## Density of states near the Fermi level and maximum atomic spin moment for a set of point defects in crystals that contain molybdenum

Here are the density of states near the Fermi level and maximum atomic spin moment for 11 point defects in crystals that contain molybdenum. All values were calculated with r2SCAN, using VASP 6.6.1.

```
crystal,crystal structure,defect,DOS within 0.4 eV of the Fermi level (states/eV per atom),max. spin moment of an atom (μB)
Ba2MnMoO6,Fm-3m,12.5% Rb,0.14,4.297
MoN,P6_3mc,"Fe-doped, cell of 32 atoms",0.38,3.099
AlMoB,Cmcm,"Mn-doped, cell of 30 atoms",0.24,2.708
Al5CuWMo,P4/mmm,"Mn-doped, cell of 32 atoms",0.17,2.508
AlFe2Mo,I4/mmm,"Al-on-Mo antisite, cell of 32 atoms",0.60,2.167
W3MoSi8,Cmmm,"Fe-doped, cell of 36 atoms",0.10,1.950
PtMo3,Pm-3n,"Co-doped, cell of 32 atoms",0.96,1.834
OsMo3,Pm-3n,"Co-doped, cell of 32 atoms",0.93,1.736
NbCo6Mo,P-6m2,"Au-doped, cell of 24 atoms",0.70,1.047
VMoO5,P4/n,10% N,0.04,0.887
Sr2AlMoO6,Fm-3m,"Ta-doped, cell of 40 atoms",0.20,0.849
```

Knowing the maximum atomic spin moment of one of these crystals doesn't tell you much about its density of states near the Fermi level. Of all the crystals here, Ba2MnMoO6 with 12.5% Rb has the largest maximum atomic spin moment (4.297 μB), while Ta-doped Sr2AlMoO6 has the smallest (0.849 μB).